**Table of elastic constant C33, shear modulus, band gap and Debye temperature for crystals that contain barium**

The table below lists the elastic constant C33, shear modulus, band gap and Debye temperature of 6 crystals that contain barium, all calculated with PBEsol in VASP 6.6.1.

\begin{tabular}{lrrrr}
\hline
crystal & C33 (GPa) & shear modulus (GPa) & band gap (eV) & elastic Debye temperature (K) \\
\hline
BaNaNb2O6 (P4/mmm) & 388 & 106 & 0.00 & 608.9 \\
BaAlSi (P-6m2) & 75 & 39 & 0.00 & 344.2 \\
BaMgSi (P4/nmm) & 60 & 25 & 0.00 & 279.7 \\
BaSr3Sb2O (I4mm) & 60 & 26 & 0.68 & 237.6 \\
BaTiSe3 (P3m1) & 73 & 20 & 0.50 & 218.6 \\
Ba2PI (R-3m) & 41 & 15 & 1.12 & 177.9 \\
\hline
\end{tabular}

The Debye temperature and the band gap mostly move in opposite directions here. Not every pair fits. BaSr3Sb2O has a Debye temperature of 237.6 K and BaTiSe3 one of 218.6 K, so the Debye temperature of BaSr3Sb2O is higher, but the band gap of BaSr3Sb2O is larger: 0.68 eV, compared with 0.50 eV for BaTiSe3.